### Lattice parameter a and formation energy for a set of crystals of space group C222

This table gives the lattice parameter a and formation energy for 11 crystals of space group C222. The values come from calculations with SevenNet-l3i5+D3(BJ), done in SevenNet 0.13.0. The mean atomic mass in the table was not calculated. It is taken from the formula.

| crystal | a (Å) | formation energy (eV/atom) | mean atomic mass (u) |
|---|---|---|---|
| Y3AlIn4N8 | 6.6630 | −0.7475 | 54 |
| Si2GeO6 | 5.1447 | −2.3907 | 25 |
| Y3AlGa3InN8 | 6.5839 | −0.8340 | 46 |
| ZnBe2F6 | 5.0134 | −2.8975 | 22 |
| Y3AlGa2In2N8 | 6.5583 | −0.7638 | 48 |
| ZrTi3O8 | 5.4432 | −3.1126 | 30 |
| ZrHfSn2O8 | 5.6561 | −2.5360 | 53 |
| Ti2GeO6 | 5.6609 | −2.4926 | 29 |
| Y3AlGa4N8 | 6.5012 | −0.8652 | 43 |
| ZrSi3O8 | 5.1478 | −2.6596 | 25 |
| Y3AlGaIn3N8 | 6.5715 | −0.7557 | 51 |

The formation energy ranges from −3.1126 eV/atom for ZrTi3O8 to −0.7475 eV/atom for Y3AlIn4N8. In most cases, a larger lattice parameter a goes with a higher formation energy.

ZrTi3O8 and Si2GeO6 go against this tendency. The lattice parameter a of ZrTi3O8 is larger, 5.4432 Å against 5.1447 Å. Yet its formation energy is lower, −3.1126 eV/atom against −2.3907 eV/atom. The 5 crystals that contain yttrium have a mean formation energy of −0.7932 eV/atom. For the others, the mean is −2.6815 eV/atom.